Listed below are the calculated mean nearest-neighbour distance and elastic constant C11 of 9 crystals that contain aluminium. The calculations were done with PET-OMat-S in UPET 0.3.1.

| crystal | structure | mean nearest-neighbour distance (Å) | C11 (GPa) |
|---|---|---|---|
| Al2Mo | antifluorite | 2.6309 | 60.23 |
| Zr10Al7 | P-31m | 2.8439 | 89.33 |
| Al2CuAg | R3m | 2.6555 | 148.09 |
| TiAlInCu | P4mm | 2.6875 | 162.98 |
| ScAl2 | cubic Laves | 2.8371 | 186.91 |
| Cr2AlN | P6_3/mmc | 2.1380 | 191.85 |
| AlCoCuIr | F-43m | 2.5424 | 219.32 |
| Al5P2N3 | R-3m | 2.1844 | 238.74 |
| AlNi2Cu | P3m1 | 2.4430 | 284.27 |

In most cases, a higher elastic constant C11 goes together with a smaller mean nearest-neighbour distance. ScAl2 is an exception to this trend: its elastic constant C11 is higher than that of Al2Mo (186.91 GPa against 60.23 GPa), yet its mean nearest-neighbour distance is larger (2.8371 Å against 2.6309 Å). Here, too, the tendency does not hold for AlNi2Cu compared with Cr2AlN. With 284.27 GPa, AlNi2Cu has the higher elastic constant C11 of the two (against 191.85 GPa for Cr2AlN), but its mean nearest-neighbour distance, 2.4430 Å, is larger than that of Cr2AlN, 2.1380 Å. At the two ends of the range in mean nearest-neighbour distance are Zr10Al7, with 2.8439 Å, and Cr2AlN, with 2.1380 Å.